The density and mean nearest-neighbour distance of 7 crystals that contain lithium were obtained from r2SCAN calculations performed with VASP and are collected in the table. The column for the mean atomic mass is given by the formula and does not depend on the calculations.

| crystal | mean atomic mass (u) | density (g/cm³) | mean nearest-neighbour distance (Å) |
|---|---|---|---|
| LiCdH2 (P4/mmm) | 30.3 | 4.25 | 2.094 |
| LiAgF2 (P4/mmm) | 38.2 | 4.86 | 2.348 |
| Li8Al3GaRh4 (P-43m) | 38.6 | 4.87 | 2.550 |
| NaLiTaNbO6 (R3) | 40.0 | 5.86 | 1.965 |
| LiAgO (P4/mmm) | 43.6 | 6.08 | 2.075 |
| Li2InSn (Heusler) | 61.9 | 5.30 | 2.930 |
| LiNbSe3 (R-3c) | 67.4 | 4.95 | 2.533 |

Crystals with a higher density tend to have a higher mean atomic mass as well. Not every pair fits. For NaLiTaNbO6 the density is 5.86 g/cm³ and the mean atomic mass is 40.0 u. For LiNbSe3 they are 4.95 g/cm³ and 67.4 u. The mean atomic mass of NaLiTaNbO6 is lower, although its density is higher. That LiNbSe3 is less dense than NaLiTaNbO6 while having heavier atoms is accounted for by the volume per atom alone. It is 22.603 Å³ for LiNbSe3 and 11.325 Å³ for NaLiTaNbO6, and density is the mean atomic mass divided by this volume.